Crystals that contain nitrogen compared by band gaps

We calculate the band gaps of 16 crystals that contain nitrogen with HSE06+D3(BJ)-ATM in the unnamed code and collect the values in the table below. The calculations start from structures already relaxed with PBEsol. The mean atomic mass is not a result of the calculations but follows from the formula.

```
crystal	structure	mean atomic mass (u)	band gap (eV)
YAl3Ga2N6	Cm	32.8	3.69
Mg4SiSn3N8	P3m1	37.1	0.97
Ga2InN3	I-4m2	49.4	1.82
TaInN2	P3m1	80.9	0.31
Sc5AlN6	P-6m2	28.0	1.88
TaAlN2	P3m1	59.0	0.00
TaGaN2	P3m1	69.7	0.00
GaIn3N4	R3m	58.8	0.81
Sc4GaInN6	Pm	37.4	2.18
Al2Ga3InN6	P3m1	38.5	2.30
SiSnN2O	Cc	38.2	3.77
TiSiN2O	Cc	24.0	3.81
AlN	wurtzite	20.5	5.54
AlGa5N6	P3m1	38.3	3.45
ZrSiN2O	Cc	32.7	4.71
MgSnN2	P3m1	42.8	0.76
```

We split the table: the 3 crystals that contain tantalum average 0.10 eV in band gap, the others 2.75 eV. The table shows a tendency for the mean atomic mass to decrease as the band gap increases. Compare SiSnN2O with Sc5AlN6: SiSnN2O has the larger band gap (3.77 eV versus 1.88 eV) but the higher mean atomic mass (38.2 u versus 28.0 u). Likewise, Al2Ga3InN6 shows a larger band gap than Mg4SiSn3N8 (2.30 eV versus 0.97 eV) and still has a mean atomic mass (38.5 u) that is higher than that of Mg4SiSn3N8 (37.1 u).